# Formation energy and net spin moment per atom in a set of crystals that contain iron

The table below gives the formation energy and net spin moment per atom of 9 crystals that contain iron. I calculated all values with PBE in VASP 6.6.1.

| crystal | formation energy (eV/atom) | net moment per atom (μB) |
|---|---|---|
| ScFeO3 (R32) | −2.29 | 1.00 |
| Fe2WMoO8 (P2) | −1.73 | 0.67 |
| FeCoO3 (R-3) | −1.11 | 0.72 |
| Na3FeP2 (Ibam) | −0.35 | 0.00 |
| MnFe5Co4 (P4/mmm) | −0.02 | 2.14 |
| Cr12Fe11C6 (Fm-3m) | 0.01 | 0.39 |
| Fe3Rh2Ge (Fd-3m) | 0.04 | 1.67 |
| Mn3Fe4Pt (P4/mmm) | 0.07 | 1.86 |
| Mg16Fe12Hg (Cm) | 0.18 | 0.43 |

The net spin moment per atom is largest for MnFe5Co4 and smallest for Na3FeP2, with values of 2.14 μB and 0.00 μB. Sorting the crystals by formation energy does not bring their net spin moments per atom into any recognizable pattern.